The following table brings together 9 crystals that contain iron, with volume per atom and elastic constant C12 for each, as calculated with r2SCAN in the program VASP 6.6.1.

```
crystal         structure  volume per atom (Å³)  C12 (GPa)
VFeSb        half-Heusler                15.880     106.40
NbFeP        half-Heusler                14.070     144.33
FePd3          Cu3Au type                14.409     157.39
CaMgFeH6            F-43m                 8.299      28.60
Fe3Ge          Cu3Au type                12.313     134.85
Sc2Al4FeGe2        I4/mmm                16.938      60.25
TiAlFeCo            F-43m                11.957     107.40
GaFe3          Cu3Au type                12.062     160.54
TiInFeCo            F-43m                13.577     121.55
```

The volume per atom and the elastic constant C12 show no clear connection in this table. The elastic constant C12 spans a range from 28.60 GPa for CaMgFeH6 up to 160.54 GPa for GaFe3. Although TiAlFeCo and GaFe3 share almost the same volume per atom, namely 11.957 Å³ and 12.062 Å³, they differ markedly in elastic constant C12, with 107.40 GPa and 160.54 GPa.